# Worked example on crystals of space group R3m: elastic constant C12 and minimum optical phonon frequency

In the table, 10 crystals of space group R3m appear with their elastic constant C12 and minimum optical phonon frequency. Each value was calculated with PBE+D3(BJ) in VASP 6.6.1.

| crystal | C12 (GPa) | min. optical phonon at Γ (cm⁻¹) |
|---|---|---|
| MoTeS | 42.21 | 161.2 |
| Ga2SeS | 26.05 | 62.9 |
| ScSbSe3 | 26.52 | 58.2 |
| Sb2Te2S | 26.41 | 52.0 |
| Al2PBr | 23.96 | 49.3 |
| InBiTeSe2 | 34.24 | 44.1 |
| ScBiTe2S | 23.66 | 40.3 |
| GaInSe3 | 30.85 | 30.7 |
| Bi2Sb2Te3S3 | 23.67 | 21.0 |
| LiPO3 | 27.75 | -67.6 |

Knowing the elastic constant C12 of a crystal in this set did not tell us much about its minimum optical phonon frequency. Where the table listed a negative phonon frequency, that frequency was in fact imaginary, and so the structure was not stable in the form that was computed. Whether all of these crystals can actually be made was not settled by the calculations, and some of them exist only on paper.